# Crystals that contain oxygen: calculated densities of states near the Fermi level

For 13 crystals that contain oxygen, the densities of states near the Fermi level were calculated with LDA in Quantum ESPRESSO 7.5 and are given in the table. Before these calculations, the structures were relaxed with rev-vdW-DF2. Unlike the other columns, the mean atomic mass is not calculated but taken from the formula.

```
crystal    structure  DOS within 0.2 eV of the Fermi level (states/eV per atom)  mean atomic mass (u)
ReWO6           Amm2                                                      0.290                    58
RuBiO3          P4mm                                                      0.525                    72
Ga2SeSO        P-6m2                                                      0.142                    53
WTeO           P-6m2                                                      0.279                   109
Co2SeSO        P-6m2                                                      0.805                    49
ZnWPb2O5        P3m1                                                      0.467                    83
ReMoO6          Amm2                                                      0.184                    47
LiInO2        P4/mmm                                                      0.096                    38
CoAgO4          Amm2                                                      0.685                    38
CuSn3O4         P4mm                                                      0.214                    60
CoRhSb2O6       P4mm                                                      0.596                    50
TiBrO           Pmmn                                                      0.536                    48
ZnPbO2          R-3m                                                      0.035                    76
```

- No clear trend links the mean atomic mass to the density of states near the Fermi level here.
- The density of states near the Fermi level ranges from 0.035 states/eV per atom for ZnPbO2 to 0.805 states/eV per atom for Co2SeSO.
- For the 3 crystals that contain cobalt, the mean density of states near the Fermi level is 0.695 states/eV per atom, against 0.277 states/eV per atom for the rest.